**Point defects in crystals that contain lead: calculated density of states near the Fermi level and defect formation energy**

For 12 point defects in crystals that contain lead, the density of states near the Fermi level and defect formation energy were calculated with PBEsol using GPAW 26.7.0, and the results are collected in the table below.

```json
[
  {"crystal": "Ge2PbC3", "crystal structure": "P3m1", "defect": "O interstitial, cell of 25 atoms", "DOS within 0.4 eV of the Fermi level (states/eV per atom)": 0.11, "defect formation energy (eV)": -1.3},
  {"crystal": "SrCa6Pb", "crystal structure": "P4/mmm", "defect": "Pb interstitial, cell of 33 atoms", "DOS within 0.4 eV of the Fermi level (states/eV per atom)": 0.86, "defect formation energy (eV)": -0.9},
  {"crystal": "CaNi4Si2Pb", "crystal structure": "P-6m2", "defect": "Si-on-Pb antisite, cell of 32 atoms", "DOS within 0.4 eV of the Fermi level (states/eV per atom)": 0.60, "defect formation energy (eV)": -0.4},
  {"crystal": "Ge3Pb", "crystal structure": "P-4m2", "defect": "Ge-on-Pb antisite, cell of 32 atoms", "DOS within 0.4 eV of the Fermi level (states/eV per atom)": 0.13, "defect formation energy (eV)": 0.2},
  {"crystal": "SiGe2Pb", "crystal structure": "R3m", "defect": "Pb vacancy, cell of 27 atoms", "DOS within 0.4 eV of the Fermi level (states/eV per atom)": 0.27, "defect formation energy (eV)": 0.4},
  {"crystal": "Pb5Sb", "crystal structure": "R32", "defect": "Pb vacancy (next to 10 Pb and 2 Sb), cell of 23 atoms", "DOS within 0.4 eV of the Fermi level (states/eV per atom)": 0.55, "defect formation energy (eV)": 0.5},
  {"crystal": "Si3Ge4Pb", "crystal structure": "P-4m2", "defect": "Ge vacancy (next to 4 Si), cell of 31 atoms", "DOS within 0.4 eV of the Fermi level (states/eV per atom)": 0.21, "defect formation energy (eV)": 0.6},
  {"crystal": "Na2CdPb", "crystal structure": "F-43m", "defect": "Pb vacancy, cell of 31 atoms", "DOS within 0.4 eV of the Fermi level (states/eV per atom)": 0.26, "defect formation energy (eV)": 1.1},
  {"crystal": "ZnCu2PbS4", "crystal structure": "I-4", "defect": "Cu vacancy (site 1 of 2), cell of 31 atoms", "DOS within 0.4 eV of the Fermi level (states/eV per atom)": 0.32, "defect formation energy (eV)": 1.1},
  {"crystal": "SiPb3C2", "crystal structure": "–", "defect": "Pb-on-Si antisite, sheet, cell of 24 atoms", "DOS within 0.4 eV of the Fermi level (states/eV per atom)": 0.30, "defect formation energy (eV)": 1.2},
  {"crystal": "CdPbTe2", "crystal structure": "R-3m", "defect": "Te-on-Pb antisite, cell of 28 atoms", "DOS within 0.4 eV of the Fermi level (states/eV per atom)": 0.28, "defect formation energy (eV)": 1.3},
  {"crystal": "LaPbB12", "crystal structure": "P4/mmm", "defect": "B vacancy (site 2 of 3), cell of 27 atoms", "DOS within 0.4 eV of the Fermi level (states/eV per atom)": 0.15, "defect formation energy (eV)": 3.4}
]
```

The defect formation energy ranges from -1.3 eV for the O interstitial in Ge2PbC3 to 3.4 eV for the B vacancy in LaPbB12. Sorting by density of states near the Fermi level does not bring the defect formation energy into any recognisable order.

Each defect is neutral, and its energy assumes that atoms are exchanged with the pure elements.